## A table of shear modulus and birefringence for crystals of space group I-4 that contain oxygen

The table lists the shear modulus and birefringence of 8 crystals of space group I-4 that contain oxygen, all calculated with PBE in VASP 6.6.1.

```
crystal,shear modulus (GPa),"birefringence, extraordinary less ordinary index"
LiCdPO4,21,0.0153
GaPO4,20,0.0131
SnCO4,17,0.0124
BPO4,61,0.0059
AlPO4,23,0.0031
TiSiO4,26,0.0000
Ca2WSeO8,34,-0.0175
LuYV2O8,59,-0.1148
```

The birefringence and the shear modulus largely run against each other: a higher birefringence usually comes with a lower shear modulus. LiCdPO4 and SnCO4 provide a counterexample. The birefringence of LiCdPO4 is higher (0.0153 against 0.0124), but the shear modulus of LiCdPO4 is higher (21 GPa against 17 GPa). Of the crystals in the table, BPO4 has the highest shear modulus, at 61 GPa, while SnCO4 has the lowest, at 17 GPa.